The table below gives the density, band gap and mean nearest-neighbour distance of 11 crystals of three elements, calculated with r2SCAN+D3(BJ) in VASP. Unlike the other columns, the mean atomic mass is taken from the formula rather than from the calculations.

| crystal | density (g/cm³) | band gap (eV) | mean atomic mass (u) | mean nearest-neighbour distance (Å) |
|---|---|---|---|---|
| W2Te3Se (Pm) | 9.226 | 0.000 | 138.24 | 2.6729 |
| Mo2Te3Se (Pm) | 7.371 | 0.000 | 108.95 | 2.6633 |
| HgCdTe2 (P-4m2) | 6.779 | 0.315 | 142.05 | 2.8251 |
| Pt3SnS8 (C2/m) | 6.670 | 1.191 | 80.04 | 2.4032 |
| MoSeS (P3m1) | 5.993 | 0.486 | 68.99 | 2.4452 |
| In4SbAs3 (P-43m) | 5.634 | 0.000 | 100.73 | 2.6681 |
| CdAl2O4 (spinel) | 5.236 | 3.454 | 32.91 | 1.9591 |
| Ga4TeSe3 (P3m1) | 5.145 | 1.015 | 80.43 | 2.4698 |
| ZrHfS4 (P1) | 4.909 | 1.233 | 66.33 | 2.5391 |
| GaCuCl4 (P2/m) | 3.671 | 1.024 | 45.84 | 2.3785 |
| SiSeS (Pccm) | 2.958 | 2.238 | 46.37 | 2.2042 |

Crystals with a larger mean nearest-neighbour distance tend, on the whole, to have a higher mean atomic mass as well. An exception is ZrHfS4 compared with Pt3SnS8: although the mean nearest-neighbour distance of ZrHfS4 is larger (2.5391 Å against 2.4032 Å), its mean atomic mass is lower (66.33 u against 80.04 u). The mean nearest-neighbour distance ranges from 1.9591 Å for CdAl2O4 up to 2.8251 Å for HgCdTe2.